This exercise uses 10 point defects in crystals that contain phosphorus. Their distance to the site's neighbours, gap between filled and empty levels and change in volume per atom come from calculations with r2SCAN+D3(BJ)-ATM in the unnamed plane-wave code.

| crystal | crystal structure | defect | mean distance to neighbours (Å) | gap between filled and empty levels (eV) | change in volume (%) |
|---|---|---|---|---|---|
| CuPN2 | I-42d | Sb-doped, cell of 40 atoms | 1.959 | 1.39 | 3.491 |
| Al5Ga3AsP7 | R3m | B-doped, cell of 48 atoms | 2.073 | 1.65 | -1.960 |
| BP | wurtzite | Sb-doped, cell of 72 atoms | 2.154 | 1.12 | 1.313 |
| Mg2PN3 | Cmc2_1 | As-doped, cell of 36 atoms | 2.157 | 3.20 | 6.287 |
| CdSiP2 | I-42d | 25% Zn | 2.414 | 1.57 | -2.711 |
| MgSiP2 | I-42d | Ag-doped, cell of 40 atoms | 2.499 | 0.00 | -0.518 |
| Zn2Si2As3P | C2 | In-doped, cell of 48 atoms | 2.552 | 0.00 | 1.357 |
| In5Sb2P3 | R3m | 25% Si | 2.606 | 0.00 | -2.784 |
| In3P2N | P3m1 | S-doped, cell of 24 atoms | 2.675 | 0.00 | 4.558 |
| Ba3BPO3 | P6_3/mmc | Si-doped, cell of 48 atoms | 3.470 | 0.00 | 0.385 |

The distance to the site's neighbours and the gap between filled and empty levels mostly move in opposite ways. A crystal with a larger distance to the site's neighbours usually has a smaller gap between filled and empty levels. As-doped Mg2PN3 has a larger distance to the site's neighbours than Sb-doped CuPN2 (2.157 Å against 1.959 Å). Yet its gap between filled and empty levels is larger: 3.20 eV against 1.39 eV. A similar distance to the site's neighbours does not mean a similar gap between filled and empty levels. Sb-doped BP and As-doped Mg2PN3 show this. Their distance to the site's neighbours values are 2.154 Å and 2.157 Å. Their gap between filled and empty levels values are 1.12 eV and 3.20 eV.